Table of band gap and ionisation energy, calculated with SCAN in VASP, covering 7 films with (100) faces. Geometries: taken from a prior relaxation with PBE.

| crystal | crystal structure | film | band gap (eV) | ionisation energy (eV) |
|---|---|---|---|---|
| ZnAs(100) | Pbca | 8.6 Å | 1.0 | 5.3 |
| HfO2(100) | P4_2/mnm | 12.1 Å | 4.3 | 8.1 |
| CaMgH4(100) | P2_1/m | 11.5 Å | 3.0 | 6.1 |
| BaBrCl(100) | P4/nmm | 7.4 Å | 5.3 | 7.4 |
| LiBeAs(100) | P4/nmm | 11.3 Å | 1.6 | 4.4 |
| Al2Ga3Sb2As3(100) | I-4m2 | 8.4 Å | 0.9 | 5.0 |
| Si2Sn(100) | I-4m2 | 4.1 Å, H-capped | 1.6 | 5.0 |

Where the band gap is larger, the ionisation energy tends to be higher as well. LiBeAs(100) goes against this: its band gap is larger than that of ZnAs(100) (1.6 eV against 1.0 eV), yet its ionisation energy of 4.4 eV is lower than the 5.3 eV of ZnAs(100). Range of ionisation energy: from 4.4 eV for LiBeAs(100) up to 8.1 eV for HfO2(100). For the 3 entries that contain arsenic, the mean ionisation energy comes to 4.9 eV, against 6.7 eV for the others.